The table below lists the lattice parameter a and density of 18 crystals of space group P2_1 that contain silicon, as calculated with PET-OMat-S in UPET. Such calculations leave open whether every crystal listed can be made. Some exist only on paper.

```
crystal   a (Å)  density (g/cm³)
FeNiSiGe  4.541              7.5
CoPtSi2   4.588             10.0
FePdSi2   4.647              7.3
SiP2C     6.761              2.9
CoNiSiGe  4.560              7.6
NiRuSiGe  4.675              8.3
VFeSi2    4.630              5.5
NbMnSi2   4.822              6.0
CoNiSi2   4.455              6.5
CrCoSi2   4.565              6.0
Co3NiSi4  4.439              6.6
FeCoSi2   4.435              6.5
Mo2SiGe   4.934              8.1
NiPdSi2   4.591              7.1
CoRuSiGe  4.664              8.4
SnSiO4    5.435              3.8
CoPdSi2   4.634              7.3
NiPdSiGe  4.550              7.6
```

- Within this set, the density does not follow the lattice parameter a in any recognizable way.
- Among the crystals in the table, SiP2C has the largest lattice parameter a, at 6.761 Å, while FeCoSi2 has the smallest, at 4.435 Å.
- A similar lattice parameter a does not imply a similar density: CoPtSi2 and NiPdSi2 have lattice parameters a of 4.588 Å and 4.591 Å but densities of 10.0 g/cm³ and 7.1 g/cm³.